Table of estimated Vickers hardness and density for crystals that contain antimony

For 10 crystals that contain antimony, the estimated Vickers hardness and density were calculated with PET-MAD-S 1.6 in UPET and collected in the table below.

```
crystal             estimated Vickers hardness (GPa)  density (g/cm³)
AlIn2Sb3 (I-4m2)                                3.41            5.210
Al2In4Sb5P (P3m1)                               3.50            5.073
GaIn3Sb3P (Amm2)                                3.56            5.434
GaIn3Sb3As (Pmm2)                               3.62            5.593
In2SbP (Cm)                                     3.77            5.299
Al3GaSb4 (P-43m)                                3.99            4.500
Al5In2Sb4AsP2 (Cm)                              4.61            4.340
Al5GaSb4As2 (Pm)                                4.80            4.296
Al2GaSb2P (Cm)                                  5.18            4.244
Al2Ga4SbAs3P2 (Cm)                              6.16            4.472
```

In most pairs of crystals, the one with the higher density had the lower estimated Vickers hardness. An example that did not follow was GaIn3Sb3As against AlIn2Sb3. The density was 5.593 g/cm³ for GaIn3Sb3As and 5.210 g/cm³ for AlIn2Sb3, yet the estimated Vickers hardness of GaIn3Sb3As (3.62 GPa) was higher than that of AlIn2Sb3 (3.41 GPa).